Using PET-OMAD-S+D3(BJ) in UPET, we computed the density and mean nearest-neighbour distance of 9 crystals of space group P3m1. The table summarizes what came out. Note for newcomers: the mean atomic mass column comes from the chemical formula, not from the calculations.

| crystal | density (g/cm³) | mean nearest-neighbour distance (Å) | mean atomic mass (u) |
|---|---|---|---|
| Al2InSb3 | 4.959 | 2.66 | 89.01 |
| W2Se3S | 9.666 | 2.47 | 106.11 |
| GaAlAs2 | 4.624 | 2.43 | 61.64 |
| GaAlP2 | 3.333 | 2.34 | 39.66 |
| Zn2SeS | 4.984 | 2.33 | 60.45 |
| Al2GaP2N | 3.303 | 2.12 | 33.27 |
| Sc2AlInN4 | 4.524 | 2.01 | 35.97 |
| YAl2InN4 | 4.921 | 1.96 | 39.21 |
| GaAlN2 | 4.821 | 1.90 | 31.18 |

In most rows, a higher mean atomic mass is paired with a larger mean nearest-neighbour distance. Treat this as a tendency, not a rule. When YAl2InN4 and Al2GaP2N are compared, the tendency is reversed: YAl2InN4 has the higher mean atomic mass, 39.21 u against 33.27 u, yet its mean nearest-neighbour distance is smaller, 1.96 Å against 2.12 Å. Take GaAlN2 1.90 Å, GaAlP2 2.34 Å, GaAlAs2 2.43 Å. Here one element steps down its group each time, and the mean nearest-neighbour distance goes up every time.